Calculated density and minimum direct gap of crystals that contain silicon

Listed below are the density and minimum direct gap of 17 crystals that contain silicon. All values are calculated, with PBE as the method and the unnamed code as the program. Volumes obtained with PBE are usually slightly larger than measured ones, so the densities are slightly too low. These calculations leave open whether all of the crystals can actually be made, and some of them have so far existed only on paper.

\begin{tabular}{lrr}
\hline
crystal & density (g/cm³) & minimum direct gap (eV) \\
\hline
SiPb2N2Cl2 (C2/m) & 5.571 & 2.576 \\
Mg4SiGeSn2O12 (R3) & 5.009 & 2.712 \\
Si3GeO8 (P2/m) & 4.663 & 3.533 \\
AlInSiGeO7 (P1) & 4.655 & 2.906 \\
ZnHgSiS4 (I-4) & 4.284 & 1.964 \\
Si2GeN4 (Cc) & 4.232 & 3.287 \\
Mg2SiSnN4 (I-4) & 4.178 & 2.324 \\
Y2Si2O7 (P2\_1/m) & 3.960 & 5.342 \\
SiGe (wurtzite) & 3.815 & 0.384 \\
Si4GeC5 (P3m1) & 3.755 & 2.851 \\
Si7Ge4Sn (Cm) & 3.713 & 0.291 \\
HfSiO4 (P-3m1) & 3.294 & 3.907 \\
Si3Ge (C2/m) & 3.078 & 0.391 \\
Si2N2O (Cmc2\_1) & 2.732 & 4.906 \\
Si7Ge (P-43m) & 2.686 & 0.418 \\
Na2SiO3 (Cmc2\_1) & 2.542 & 4.154 \\
SiO2 (Imma) & 1.748 & 5.386 \\
\hline
\end{tabular}

Among all entries, the density is highest for SiPb2N2Cl2, with 5.571 g/cm³, and lowest for SiO2, with 1.748 g/cm³. Within this set of crystals, the density gives no reliable indication of the minimum direct gap. Si4GeC5 and Si7Ge4Sn show that a similar density need not imply a similar minimum direct gap: their densities are 3.755 g/cm³ and 3.713 g/cm³, their minimum direct gaps 2.851 eV and 0.291 eV.